# Computed maximum atomic spin moment, distance to the site's neighbours and gap between filled and empty levels for silver-doped crystals

The table below lists the maximum atomic spin moment, distance to the site's neighbours and gap between filled and empty levels of 10 silver-doped crystals, all calculated with r2SCAN+D3(BJ) in the unnamed code.

| crystal | crystal structure | defect | max. spin moment of an atom (μB) | mean distance to neighbours (Å) | gap between filled and empty levels (eV) |
|---|---|---|---|---|---|
| ZnGa2S4 | P-42m | Ag-doped, cell of 28 atoms | 0.14 | 2.46 | 0.00 |
| ZrO2 | Pca2_1 | Ag-doped, cell of 24 atoms | 0.43 | 2.24 | 0.57 |
| TiO2 | I4_1/amd | Ag-doped, cell of 30 atoms | 0.36 | 2.04 | 0.62 |
| Mg3Zn5O8 | Cm | Ag-doped, cell of 32 atoms | 0.30 | 2.20 | 0.00 |
| GaN | zinc blende | Ag-doped, cell of 32 atoms | 0.36 | 2.17 | 0.00 |
| ZnWO4 | P2/c | Ag-doped, cell of 24 atoms | 0.49 | 2.21 | 0.09 |
| Al2O3 | R-3c | Ag-doped, cell of 70 atoms | 0.80 | 2.10 | 1.16 |
| MgGeP2 | I-42d | Ag-doped, cell of 40 atoms | 0.12 | 2.48 | 0.00 |
| In2S3 | R-3c | Ag-doped, cell of 40 atoms | 0.38 | 2.59 | 0.29 |
| Cd2SnO4 | Pbam | Ag-doped, cell of 28 atoms | 0.42 | 2.37 | 0.53 |

If the crystals are compared in pairs, the one with the larger gap between filled and empty levels mostly has the larger maximum atomic spin moment too. Ag-doped TiO2 and Ag-doped ZnWO4 go against this trend. Ag-doped TiO2 has the larger gap between filled and empty levels of the two (0.62 eV against 0.09 eV), yet its maximum atomic spin moment, 0.36 μB, is smaller than that of Ag-doped ZnWO4, 0.49 μB. The maximum atomic spin moment ranges from 0.12 μB for Ag-doped MgGeP2 to 0.80 μB for Ag-doped Al2O3. Among the entries, 6 crystals contain oxygen. Their maximum atomic spin moment averages 0.47 μB, while the others average 0.25 μB.